# Results for crystals of space group I4/mmm: band gaps

I have now computed band gaps for 11 crystals of space group I4/mmm with r2SCAN+rVV10, running VASP, and the results are collected in the following table. I did not relax the structures in this step. They come from an earlier relaxation with LDA. Unlike the other columns, the mean atomic mass needs no calculation beyond the formula.

<table>
<tr><th>crystal</th><th>mean atomic mass (u)</th><th>band gap (eV)</th></tr>
<tr><td>Hf2Cu</td><td>140</td><td>0.000</td></tr>
<tr><td>SmGa2Pd2</td><td>101</td><td>0.000</td></tr>
<tr><td>Ti2Ta2P3N</td><td>71</td><td>0.000</td></tr>
<tr><td>La2Hf3Ag2O10</td><td>70</td><td>1.903</td></tr>
<tr><td>Ti2Ag</td><td>68</td><td>0.000</td></tr>
<tr><td>Ti2Ta2PN3</td><td>66</td><td>0.000</td></tr>
<tr><td>La2Zr3Ag2O10</td><td>55</td><td>1.925</td></tr>
<tr><td>La2Ag2Ge3O10</td><td>51</td><td>0.870</td></tr>
<tr><td>La2Ti3Ag2O10</td><td>47</td><td>1.705</td></tr>
<tr><td>GeO2</td><td>35</td><td>3.254</td></tr>
<tr><td>TiO2</td><td>27</td><td>1.965</td></tr>
</table>

- On the whole, a lower mean atomic mass is mostly found in the crystals whose band gap is larger.
- The trend fails for La2Hf3Ag2O10 and Ti2Ta2PN3. La2Hf3Ag2O10 leads in band gap, 1.903 eV to 0.000 eV, and yet its mean atomic mass of 70 u is higher than the 66 u of Ti2Ta2PN3.
- The same kind of exception appears for La2Zr3Ag2O10 and La2Ti3Ag2O10. With 1.925 eV, the band gap of La2Zr3Ag2O10 is larger than the 1.705 eV of La2Ti3Ag2O10, yet the mean atomic mass of La2Zr3Ag2O10, 55 u, is higher than that of La2Ti3Ag2O10, 47 u.